### Survey of band gaps across crystals of three elements

The band gaps tabulated here were calculated for 13 crystals of three elements. The calculations used PBE+D3 and were run in SIESTA 5.4.2. Each structure had already been relaxed with PBE, and these calculations were performed on the resulting geometries. The mean atomic mass is not a calculated result but follows directly from the chemical formula.

```
crystal	structure	band gap (eV)	mean atomic mass (u)
Si2GeN4	P2_1/m	3.54	26.40
Si3SnO8	Immm	2.86	27.58
GaAlN2	Cm	2.82	31.18
Al4AsP3	Cm	1.50	34.47
LuAl3O6	R3	4.87	35.19
In2Si2O7	C2/m	2.57	36.16
MgZn5O6	Cm	1.25	37.27
CsClO4	F-43m	5.40	38.73
ZnGeN2	Pna2_1	1.84	41.51
AlGa4P5	I-4	1.67	46.07
AlInP2	R3m	1.40	50.94
Ga5As3P2	R3m	0.73	63.53
GaIn2P3	I-4m2	0.74	65.38
```

- The band gap ranges from 0.73 eV for Ga5As3P2 up to 5.40 eV for CsClO4.
- The band gap and the mean atomic mass broadly move in opposite directions: entries whose band gap is larger mostly have a mean atomic mass that is lower.
- CsClO4 and GaAlN2 illustrate an exception: the band gap of CsClO4 (5.40 eV) is larger than that of GaAlN2 (2.82 eV), but the mean atomic mass of CsClO4 (38.73 u) is higher than that of GaAlN2 (31.18 u).
- The 5 crystals that contain phosphorus have a mean band gap of 1.21 eV, against 3.14 eV for the rest.